Using VASP with r2SCAN, gap between filled and empty levels and maximum atomic spin moment were calculated for 8 point defects in crystals that contain cobalt. The table gives the results. Geometries come from an earlier relaxation with PBEsol.

```
crystal   crystal structure                                                                      defect  gap between filled and empty levels (eV)  max. spin moment of an atom (μB)
Li2CoCl4               Cmmm                                                  Fe-doped, cell of 28 atoms                                      0.26                             3.687
Cr2CoO4              spinel                                         Cr-on-Co antisite, cell of 28 atoms                                      0.18                             3.506
CoCl2                     –                                                             14.3% Li, sheet                                      0.14                             2.677
Al2CoO4              spinel                                         Co-on-Al antisite, cell of 28 atoms                                      0.02                             2.662
TiCoSb                  R3m  Co-on-Sb antisite, −2% biaxial strain in the (111) plane, cell of 24 atoms                                      0.00                             2.218
MgCo2S4              spinel                                           Cu interstitial, cell of 29 atoms                                      0.00                             0.820
NaCoO2                 R-3m                                                Na vacancy, cell of 27 atoms                                      0.00                             0.122
CoAgO2                 R-3m                                                Ag vacancy, cell of 27 atoms                                      0.00                             0.119
```

Broadly, where the maximum atomic spin moment is larger, the gap between filled and empty levels is larger too. Compare CoCl2 with 14.3% Li and the Co-on-Al antisite in Al2CoO4. Their maximum atomic spin moments almost match (2.677 μB, 2.662 μB), while their gaps between filled and empty levels differ clearly (0.14 eV, 0.02 eV).